## Point defects in crystals that contain arsenic and their maximum gap near the Fermi level, maximum shift of a host atom and outward shift of the neighbours

The numbers below are calculated, not measured. They give maximum gap near the Fermi level, maximum shift of a host atom and outward shift of the neighbours for 10 point defects in crystals that contain arsenic, from PBE runs in GPAW.

| crystal | crystal structure | defect | max. gap near the Fermi level (eV) | max. shift of a host atom (Å) | mean outward shift of neighbours (Å) |
|---|---|---|---|---|---|
| Ga3AlAs4 | P3m1 | Ga vacancy (site 1 of 3), cell of 31 atoms | 0.311 | 0.257 | -0.2 |
| AlInAsP | R3m | P-on-In antisite, cell of 28 atoms | 0.442 | 0.196 | -0.1 |
| AlGa2As3 | P3m1 | Ga-on-Al antisite, cell of 24 atoms | 0.458 | 0.015 | 0.0 |
| AlGa4As5 | Cm | Ga vacancy (site 4 of 4), cell of 29 atoms | 0.490 | 0.258 | -0.2 |
| AlAs | zinc blende | Al-on-As antisite, cell of 54 atoms | 0.520 | 0.085 | 0.1 |
| Al2AsP | R3m | As-on-Al antisite (next to 1 As and 3 P), cell of 28 atoms | 0.654 | 0.157 | 0.1 |
| GaAlAs2 | C2 | Ga vacancy (site 2 of 2), cell of 35 atoms | 0.867 | 0.273 | -0.2 |
| K4Li2AsP | Amm2 | K vacancy (site 2 of 2), −3% biaxial strain in the (001) plane, cell of 31 atoms | 0.889 | 0.657 | -0.1 |
| As4Se3S3 | – | Se vacancy (site 3 of 3), sheet, cell of 29 atoms | 0.989 | 0.563 | -0.1 |
| Al5GaAs6 | Pmm2 | Al vacancy (site 3 of 3), cell of 23 atoms | 1.331 | 0.752 | 0.2 |

Of all these crystals, the Al vacancy in Al5GaAs6 has the largest maximum gap near the Fermi level and the Ga vacancy in Ga3AlAs4 the smallest. The values are 1.331 eV and 0.311 eV. Maximum shift of a host atom and maximum gap near the Fermi level tend to go together. Where the maximum shift of a host atom is larger, the maximum gap near the Fermi level is usually larger too. It doesn't hold for every pair. The Ga vacancy in Ga3AlAs4 has a maximum shift of a host atom of 0.257 Å and the Al-on-As antisite in AlAs one of 0.085 Å. Still, the maximum gap near the Fermi level of the Ga vacancy in Ga3AlAs4 (0.311 eV) is smaller than that of the Al-on-As antisite in AlAs (0.520 eV).